This table holds calculated Fermi velocity and net spin moment per atom for 6 crystals that contain manganese. The method is r2SCAN, the program VASP 6.6.1. Relaxation of the structures was done separately, with PBEsol.

| crystal | structure | mean Fermi velocity (×10⁵ m/s) | net moment per atom (μB) |
|---|---|---|---|
| MnSnBiN | P3m1 | 5.5 | 1.1 |
| MnP | NiAs type | 3.6 | 1.1 |
| MnAs | NiAs type | 4.8 | 1.6 |
| Mn2PI | P3m1 | 1.9 | 2.2 |
| Mn2PBr | P3m1 | 3.0 | 1.9 |
| Mn2PCl | P3m1 | 2.9 | 1.7 |

The highest Fermi velocity in the table belongs to MnSnBiN, 5.5 ×10⁵ m/s, the lowest to Mn2PI, 1.9 ×10⁵ m/s. In most cases, the crystals with the higher Fermi velocity have the smaller net spin moment per atom. One exception is MnAs. Its Fermi velocity is higher than that of MnP, 4.8 ×10⁵ m/s against 3.6 ×10⁵ m/s, but its net spin moment per atom is larger, 1.6 μB against 1.1 μB. The series Mn2PCl 2.9 ×10⁵ m/s, Mn2PBr 3.0 ×10⁵ m/s, Mn2PI 1.9 ×10⁵ m/s replaces one element by the next in its group, yet the Fermi velocity follows no single direction.